**Calculated density and volume per atom of crystals that contain hafnium**

The following 16 crystals that contain hafnium are shown with density and volume per atom. The calculations used PBE and were run in VASP 6.6.1. The mean atomic mass was not calculated with the other values. It is taken from the formula.

```
crystal   structure  density (g/cm³)  mean atomic mass (u)  volume per atom (Å³)
Hf3Be      P6_3/mmc            11.94                   136                 18.93
Hf7S          P-6m2            12.58                   160                 21.15
CsHf      rock salt             5.87                   156                 44.05
Hf36N         P-3m1            13.19                   174                 21.91
Hf2Si3       P4/mmm             7.25                    88                 20.22
ZrHf2C3      I4/mmm            10.56                    81                 12.69
Hf2TiN3       P-3m1            11.22                    74                 11.02
Hf3C       P6_3/mmc            13.33                   137                 17.05
Hf2Pb        P4/nmm            13.03                   188                 23.97
SmHf2H         R-3m            10.16                   127                 20.77
KHf3     Cu3Au type             9.53                   144                 25.02
Hf2Ge3        P-3m1             8.99                   115                 21.24
Hf3TiN3      P6/mmm             7.30                    89                 20.31
Hf2WS2        P-4m2            10.20                   121                 19.69
HfH5          P-62m             7.99                    31                  6.36
La2Hf2O       P-3m1             9.21                   130                 23.47
```

CsHf has the largest volume per atom in the table, 44.05 Å³. HfH5 has the smallest volume per atom, 6.36 Å³. The volume per atom and the mean atomic mass tend to go together. A larger volume per atom usually comes with a higher mean atomic mass. An exception is Hf2Ge3. It has a larger volume per atom than Hf3C (21.24 Å³ and 17.05 Å³), yet a lower mean atomic mass (115 u and 137 u). KHf3 and Hf36N break the tendency too. KHf3 has the larger volume per atom, 25.02 Å³ against 21.91 Å³. Yet its mean atomic mass is lower: 144 u against 174 u.